# Computed outward shift of the neighbours and maximum atomic spin moment for a set of lithium vacancies

For 12 lithium vacancies, the outward shift of the neighbours and maximum atomic spin moment were calculated with r2SCAN using VASP 6.6.1, and the results are gathered in the following table.

| crystal | crystal structure | defect | mean outward shift of neighbours (Å) | max. spin moment of an atom (μB) |
|---|---|---|---|---|
| LiF | rock salt | Li vacancy, cell of 31 atoms | 0.08 | 0.09 |
| LiC | Immm | Li vacancy, cell of 31 atoms | 0.06 | 0.09 |
| Li3TaO4 | I-43m | Li vacancy, cell of 31 atoms | 0.07 | 0.14 |
| Li7NbO6 | R3 | Li vacancy (site 3 of 3), cell of 27 atoms | 0.12 | 0.26 |
| Li2O | R-3m | Li vacancy, +1.6% biaxial strain in the (111) plane, cell of 23 atoms | 0.09 | 0.19 |
| Li3BiO4 | P2/c | Li vacancy (site 2 of 3), cell of 31 atoms | 0.11 | 0.19 |
| Li2PtH4 | I4/mmm | Li vacancy, cell of 27 atoms | 0.11 | 0.18 |
| Li3AlGa2O6 | C2/m | Li vacancy (site 2 of 2), cell of 35 atoms | 0.06 | 0.11 |
| LiO | P6_3/mmc | Li vacancy (site 1 of 2), cell of 31 atoms | 0.08 | 0.07 |
| LiHO | – | Li vacancy, sheet, cell of 23 atoms | 0.18 | 0.21 |
| LiBr | wurtzite | Li vacancy, cell of 35 atoms | 0.02 | 0.15 |
| Li2TiO3 | C2/c | Li vacancy (site 2 of 2), cell of 35 atoms | 0.06 | 0.07 |

Within this set, the Li vacancy in LiHO has the largest outward shift of the neighbours, at 0.18 Å, whereas the Li vacancy in LiBr has the smallest outward shift of the neighbours, at 0.02 Å. In most cases, a crystal whose maximum atomic spin moment is larger than that of another also has the larger outward shift of the neighbours of the two, though some pairs depart from this pattern. The comparison between the Li vacancy in LiBr and the Li vacancy in LiO does not fit this picture. The maximum atomic spin moment of the Li vacancy in LiBr is 0.15 μB, larger than the 0.07 μB of the Li vacancy in LiO, but the outward shift of the neighbours of the Li vacancy in LiBr is smaller, at 0.02 Å compared with 0.08 Å.